## Values of maximum zone-centre phonon frequency without LO shift and mean nearest-neighbour distance for crystals that contain arsenic

The 9 crystals that contain arsenic below are listed with their maximum zone-centre phonon frequency without LO shift and mean nearest-neighbour distance, computed by r2SCAN in GPAW.

```
crystal,"max. phonon at Γ, no LO shift (cm⁻¹)",mean nearest-neighbour distance (Å)
GaAlAs2 (P-3m1),288.7,2.643
Ga2InAs3 (P3m1),263.8,2.498
Al2AsP (P-4m2),415.9,2.404
Al4As3P (P-43m),400.8,2.419
Al2BiAs (P3m1),359.5,2.559
NaAs3 (R-3m),400.8,2.421
ScAs (rock salt),231.9,2.739
NaYAsBr (P4/mmm),188.2,2.885
CaAuAs (P6_3/mmc),215.7,2.783
```

No crystal in the table exceeds Al2AsP in maximum zone-centre phonon frequency without LO shift (415.9 cm⁻¹), and none falls below NaYAsBr (188.2 cm⁻¹). Crystals with a higher maximum zone-centre phonon frequency without LO shift tend to have a smaller mean nearest-neighbour distance.

A deviation: GaAlAs2 has maximum zone-centre phonon frequency without LO shift 288.7 cm⁻¹ and mean nearest-neighbour distance 2.643 Å, while Ga2InAs3 has maximum zone-centre phonon frequency without LO shift 263.8 cm⁻¹ and mean nearest-neighbour distance 2.498 Å. Although the maximum zone-centre phonon frequency without LO shift of GaAlAs2 is higher, its mean nearest-neighbour distance is larger. The 4 crystals that contain aluminium have a mean maximum zone-centre phonon frequency without LO shift of 366.2 cm⁻¹, the remaining ones 260.1 cm⁻¹.